**Crystals of space group I4/m: formation energy and maximum atomic spin moment**

VASP 6.6.1 was used with PBE to calculate formation energy and maximum atomic spin moment. The calculations cover 14 crystals of space group I4/m. The table below gives the results. The mean atomic mass is not a calculated result. It follows directly from the chemical formula.

```
crystal        formation energy (eV/atom)  mean atomic mass (u)  max. spin moment of an atom (μB)
Ta5Ni4Si4                           −0.63                  96.3                               0.0
Sr2CoReO6                           −2.05                  51.6                               2.3
Cr9FeSi6                            −0.17                  43.3                               1.3
Ca2CoReO6                           −2.03                  42.1                               2.3
TiRuPb2O6                           −1.64                  65.9                               1.4
Hf5V4Fe11                           −0.14                  85.5                               2.7
Ti2Cr2FeSb2                         −0.14                  71.3                               1.6
NaSr4Fe10As10                       −0.48                  67.2                               0.9
BaNi8P4                             −0.64                  56.2                               0.0
BaCo8P4                             −0.57                  56.4                               0.0
CrAu4                                0.02                 168.0                               3.5
VO2                                 −2.33                  27.6                               1.0
Nb5Co4P4                            −0.83                  63.4                               0.0
Ti2Cr2FeBi2                          0.05                  96.2                               2.1
```

The formation energy is highest for Ti2Cr2FeBi2 (0.05 eV/atom) and lowest for VO2 (−2.33 eV/atom). The mean atomic mass and the formation energy mostly rise together. Where the mean atomic mass is higher, the formation energy is usually higher too. Compare TiRuPb2O6 with Cr9FeSi6. The mean atomic mass is 65.9 u for TiRuPb2O6 and 43.3 u for Cr9FeSi6, so it is higher for TiRuPb2O6. The formation energy is −1.64 eV/atom for TiRuPb2O6 and −0.17 eV/atom for Cr9FeSi6, which is lower for TiRuPb2O6. Consider the 4 crystals that contain oxygen. Their formation energy averages −2.01 eV/atom. The remaining crystals average −0.35 eV/atom.